Exercise: comparing gap between filled and empty levels and maximum shift of a host atom across point defects in crystals that contain germanium

The following table collects the gap between filled and empty levels and maximum shift of a host atom for 9 point defects in crystals that contain germanium. Every entry comes from a calculation with PBE in VASP 6.6.1.

| crystal | crystal structure | defect | gap between filled and empty levels (eV) | max. shift of a host atom (Å) |
|---|---|---|---|---|
| Si4Ge7Sn3 | I-4m2 | Ge-on-Si antisite (site 2 of 2), cell of 28 atoms | 0.000 | 0.1 |
| Si5GeC6 | P3m1 | Cu interstitial, cell of 49 atoms | 0.000 | 0.1 |
| Si5Ge | P3m1 | Si interstitial, cell of 25 atoms | 0.000 | 0.2 |
| Si3Ge3N8 | R-3m | Ge vacancy (4-fold site), cell of 27 atoms | 0.000 | 0.2 |
| GeSnO4 | I-4m2 | O vacancy (next to 1 Ge and 2 Sn), cell of 29 atoms | 1.276 | 0.4 |
| RuGe | CsCl type | B interstitial, cell of 33 atoms | 0.000 | 0.4 |
| Si7Ge | P-4m2 | O interstitial, −3% biaxial strain in the (001) plane, cell of 33 atoms | 0.423 | 0.5 |
| Ge5SnN8 | F-43m | Ge-on-N antisite (next to 3 Ge and 1 Sn), cell of 28 atoms | 0.000 | 0.6 |
| Si4Ge3Sn | R3m | Sn interstitial, cell of 33 atoms | 0.000 | 2.1 |

There is no obvious tendency linking gap between filled and empty levels and maximum shift of a host atom among these crystals.